The formation energy, volume per atom and density of 11 crystals that contain silicon were computed in VASP at the N12 level and are listed here. The mean atomic mass column is derived from each formula rather than computed.

```
crystal                    formation energy (eV/atom)  volume per atom (Å³)  density (g/cm³)  mean atomic mass (u)
Hf2Co4SiGe3 (Amm2)                             −0.745                13.642            10.21                  83.9
HfCo2SiGe (Cmcm)                               −0.834                13.408             9.84                  79.4
Hf2Co4Si3Ge (Amm2)                             −0.924                13.192             9.44                  75.0
Co3IrSi3Ge (R3)                                −0.748                11.677             9.35                  65.7
Co3PdSi3Ge (R3)                                −0.662                11.828             7.72                  55.0
CoSi (P2_13)                                   −0.868                10.761             6.71                  43.5
BaSiO3 (cubic perovskite)                      −2.537                10.617             6.68                  42.7
Zr2SiGeO8 (I-4)                                −2.859                 9.947             5.72                  34.3
Zr2NbSiC4 (P3m1)                                0.080                13.761             5.30                  43.9
Ti2NbSiC4 (P3m1)                                0.030                12.171             4.52                  33.1
MgSiO3 (R3c)                                   −2.665                 8.176             4.08                  20.1
```

The mean atomic mass and the density mostly rise together across the table. The tendency fails for Zr2NbSiC4 and BaSiO3. Although Zr2NbSiC4 has the higher mean atomic mass, 43.9 u against 42.7 u, its density of 5.30 g/cm³ is lower than the 6.68 g/cm³ of BaSiO3.

Zr2NbSiC4 is less dense than BaSiO3 although its atoms are heavier. The reason is volume: each atom of Zr2NbSiC4 occupies 13.761 Å³, against 10.617 Å³ for BaSiO3. Since density is mean atomic mass over volume per atom, the extra volume outweighs the extra mass. Of all entries, Hf2Co4SiGe3 reaches the highest density (10.21 g/cm³) and MgSiO3 the lowest (4.08 g/cm³). Of the crystals listed, 6 contain cobalt. Their mean density is 8.88 g/cm³, while that of the others is 5.26 g/cm³.